The distance to the site's neighbours, maximum atomic spin moment and gap between filled and empty levels shown here for 9 nitrogen-doped crystals that contain oxygen were not measured but calculated, with r2SCAN+D3(BJ) as implemented in the unnamed plane-wave code.

| crystal | crystal structure | defect | mean distance to neighbours (Å) | max. spin moment of an atom (μB) | gap between filled and empty levels (eV) |
|---|---|---|---|---|---|
| HgO | Pnma | N-doped, cell of 32 atoms | 2.04 | 0.66 | 1.268 |
| ZrO2 | rutile | N-doped, cell of 24 atoms | 2.17 | 0.66 | 1.436 |
| ScAlIn2O6 | P-6m2 | N-doped, cell of 30 atoms | 1.97 | 0.65 | 2.291 |
| Ga2O3 | C2/m | N-doped, cell of 30 atoms | 1.93 | 0.64 | 2.120 |
| GeO2 | P3_121 | N-doped, cell of 27 atoms | 1.83 | 0.63 | 2.067 |
| Ba2ScTaO6 | P4/mmm | N-doped, cell of 40 atoms | 1.98 | 0.52 | 0.000 |
| InGaZnO4 | R3m | N-doped, cell of 28 atoms | 2.14 | 0.48 | 0.000 |
| Ba2ZnMoO6 | Fm-3m | N-doped, cell of 40 atoms | 1.92 | 0.28 | 0.000 |
| CdSn2O3 | C2/m | N-doped, cell of 36 atoms | 2.16 | 0.12 | 0.442 |

For these crystals, the gap between filled and empty levels was not a useful guide to the distance to the site's neighbours, as the two showed no clear relation. Of the crystals in the table, N-doped ZrO2 had the largest distance to the site's neighbours, at 2.17 Å, and N-doped GeO2 the smallest, at 1.83 Å.